Calculated maximum atomic spin moment, maximum shift of a host atom and defect formation energy of lithium interstitials

The table lists 7 lithium interstitials with their maximum atomic spin moment, maximum shift of a host atom and defect formation energy. We calculate all values with PBEsol in VASP 6.6.1.

| crystal | crystal structure | defect | max. spin moment of an atom (μB) | max. shift of a host atom (Å) | defect formation energy (eV) |
|---|---|---|---|---|---|
| CrSb2 | I4/mcm | Li interstitial, cell of 25 atoms | 2.516 | 0.341 | 1.765 |
| LiO | P-62m | Li interstitial, cell of 37 atoms | 0.170 | 0.270 | 0.307 |
| Y2ScAlO6 | P-6m2 | Li interstitial, cell of 31 atoms | 0.179 | 0.204 | 1.212 |
| BaF2 | fluorite | Li interstitial, cell of 25 atoms | 0.077 | 0.405 | 1.937 |
| ZrHfSi2O8 | I-4m2 | Li interstitial, cell of 37 atoms | 0.297 | 0.121 | 1.414 |
| NiAuO2 | P6_3/mmc | Li interstitial, cell of 33 atoms | 0.894 | 0.092 | -0.585 |
| Cr3WO8 | Cmmm | Li interstitial, cell of 25 atoms | 2.556 | 0.143 | -1.518 |

Crystals with a higher defect formation energy mostly have a larger maximum shift of a host atom as well. The Li interstitial in LiO has a defect formation energy of 0.307 eV and a maximum shift of a host atom of 0.270 Å. The Li interstitial in ZrHfSi2O8 has a higher defect formation energy, 1.414 eV. Its maximum shift of a host atom, 0.121 Å, is nonetheless smaller. This pair goes against the trend. The Li interstitial in Cr3WO8 shows the lowest defect formation energy, -1.518 eV. The Li interstitial in BaF2 shows the highest, 1.937 eV.

We treat the defects as neutral. The energies refer to atoms exchanged with the pure elements.